# Crystals that contain antimony: calculated transverse speed of sound and longitudinal speed of sound

For 7 crystals that contain antimony, we calculated the transverse speed of sound and longitudinal speed of sound with CHGNet 0.3.0, using the chgnet package, and the results are collected in the table below. The column for mean atomic mass is derived from each formula and does not depend on the calculations.

| crystal | structure | transverse speed of sound (km/s) | mean atomic mass (u) | longitudinal speed of sound (km/s) |
|---|---|---|---|---|
| NbIn2SbO8 | P2 | 2.6 | 47.7 | 5.5 |
| Ca2VSbO6 | P2_1/c | 3.4 | 34.9 | 6.6 |
| LaSb | rock salt | 0.9 | 130.3 | 2.5 |
| Fe3SbO7 | R3m | 2.3 | 36.5 | 5.1 |
| GaSb | wurtzite | 1.1 | 95.7 | 2.6 |
| BaCd2Sb2 | P-3m1 | 0.3 | 121.1 | 1.6 |
| FeSbO3 | R3c | 2.0 | 45.1 | 4.1 |

Every crystal holds the same place in the ranking by longitudinal speed of sound as in the ranking by transverse speed of sound. Of the entries, 4 crystals contain oxygen, and their mean longitudinal speed of sound is 5.3 km/s, whereas the remaining crystals average 2.2 km/s.